Calculated electron affinity, minimum direct gap and ionisation energy of films with (100) faces

Shown below are 14 films with (100) faces with their electron affinity, minimum direct gap and ionisation energy. All values were calculated with PBEsol using Quantum ESPRESSO.

```
crystal           crystal structure                    film  electron affinity (eV)  minimum direct gap (eV)  ionisation energy (eV)
Al2Ga2P3Cl3(100)                 C2                  20.5 Å                   4.445                    1.262                    5.60
RbGeCl3(100)                 P2_1/m                  16.4 Å                   2.165                    3.702                    5.84
ZrTiO4(100)                    C2/m                   5.1 Å                   3.622                    2.483                    5.96
LaZnSbO(100)                 P4/nmm                   8.4 Å                   2.479                    0.525                    3.00
YSc2InN4(100)                 I-4m2                   9.3 Å                   2.775                    0.997                    3.77
ZnPbPF(100)                  P4/nmm                   5.9 Å                   4.057                    0.990                    4.83
Al3As2P(100)                  I-4m2                   7.9 Å                   4.391                    1.536                    5.46
LiCuBr2(100)                 Pmn2_1                   8.0 Å                   3.092                    2.077                    5.17
Mg3H2Cl4(100)                I4/mmm                   7.3 Å                   2.970                    4.394                    7.36
Cd2HgF6(100)                   Immm                   7.7 Å                   5.366                    2.036                    7.40
YAlO3(100)                     Pnma                   8.0 Å                   2.812                    3.515                    6.33
HfO2(100)                         –  9 Å, Hf at the surface                   1.817                    3.323                    5.08
GaAlN2(100)                  Pca2_1                  13.6 Å                   3.505                    2.335                    5.74
CsHF2(100)                   I4/mcm                  12.2 Å                   1.175                    6.394                    7.57
```

The largest minimum direct gap in the table belongs to CsHF2(100) (6.394 eV), the smallest to LaZnSbO(100) (0.525 eV). There is a tendency for a larger minimum direct gap to go with a higher ionisation energy.

The trend does not hold everywhere. Compared with Cd2HgF6(100), RbGeCl3(100) has a larger minimum direct gap (3.702 eV against 2.036 eV), but its ionisation energy is lower (5.84 eV against 7.40 eV). A mean minimum direct gap of 1.263 eV is found for the 3 crystals that contain phosphorus, against 2.889 eV for all other entries.